Computed density of states near the Fermi level and formation energy in crystals of space group P-3m1

This table summarizes calculated values of density of states near the Fermi level and formation energy for 17 crystals of space group P-3m1. Each value comes from PBE, as implemented in CP2K.

| crystal | DOS within 0.2 eV of the Fermi level (states/eV per atom) | formation energy (eV/atom) |
|---|---|---|
| ZrHf2C2N | 0.159 | −1.3777 |
| TiAl2Pt3 | 0.554 | −0.9564 |
| Al3Ni2 | 0.266 | −0.6045 |
| KIn2AgSe2 | 0.239 | −0.5236 |
| Ni3RuSi2 | 0.593 | −0.4629 |
| Ga3Ni2 | 0.287 | −0.3884 |
| ZnPtSn2 | 0.409 | −0.2777 |
| GaMo4P2C | 0.668 | −0.2589 |
| NbMo2 | 0.556 | −0.0844 |
| CrAuTe2 | 0.373 | −0.0804 |
| In2Ni3Au | 0.565 | −0.0767 |
| IrRu4 | 0.833 | −0.0112 |
| Ta2Nb | 1.321 | −0.0030 |
| PtRu4 | 0.988 | 0.0027 |
| In2Sb3 | 0.484 | 0.0641 |
| Ru2W | 0.956 | 0.2003 |
| Ni2Bi3 | 0.686 | 0.2114 |

The density of states near the Fermi level ranges from 0.159 states/eV per atom for ZrHf2C2N to 1.321 states/eV per atom for Ta2Nb. Crystals with a higher formation energy tend to have a higher density of states near the Fermi level as well. Among the departures from this tendency is CrAuTe2. Its formation energy of −0.0804 eV/atom exceeds the −0.4629 eV/atom of Ni3RuSi2, whereas its density of states near the Fermi level (0.373 states/eV per atom) is lower than the 0.593 states/eV per atom found for Ni3RuSi2.